## Computed formation energy, density and volume per atom across crystals of three elements

This table brings together the formation energy, density and volume per atom of 9 crystals of three elements. The numbers come from calculations with PBEsol in VASP 6.6.1. The column with the mean atomic mass needs no calculation, since it follows from the chemical formula.

\begin{tabular}{lrrrrr}
\hline
crystal & structure & mean atomic mass (u) & formation energy (eV/atom) & density (g/cm³) & volume per atom (Å³) \\
\hline
Sc5B2N7 & C2/m & 24.60 & -1.2666 & 3.8 & 10.799 \\
TiWO5 & Pm & 44.53 & -2.5027 & 6.2 & 11.880 \\
MnNiSi & P6\_3/mmc & 47.24 & -0.4887 & 7.1 & 11.114 \\
Zr3NbN4 & Cmmm & 52.83 & -1.7823 & 7.7 & 11.452 \\
CdGeSe3 & R3c & 84.39 & -0.1884 & 6.0 & 23.485 \\
WSiGe2 & P-4m2 & 89.30 & 0.9433 & 6.8 & 21.902 \\
NiAg2Ru & Heusler & 93.88 & 0.6493 & 10.7 & 14.550 \\
GePb4C5 & R3m & 96.15 & 1.1173 & 9.3 & 17.109 \\
WGeTe8 & P422 & 127.73 & 0.1066 & 6.9 & 30.849 \\
\hline
\end{tabular}

The volume per atom spans from 10.799 Å³ for Sc5B2N7 up to 30.849 Å³ for WGeTe8. There is a general tendency for a larger volume per atom to come with a higher mean atomic mass, with some exceptions. An exception to this trend shows up with NiAg2Ru and CdGeSe3. Although NiAg2Ru has the higher mean atomic mass of the two (93.88 u against 84.39 u), its volume per atom is smaller, at 14.550 Å³ against 23.485 Å³. The mean volume per atom is 23.336 Å³ among the 4 crystals that contain germanium and 11.959 Å³ among the rest.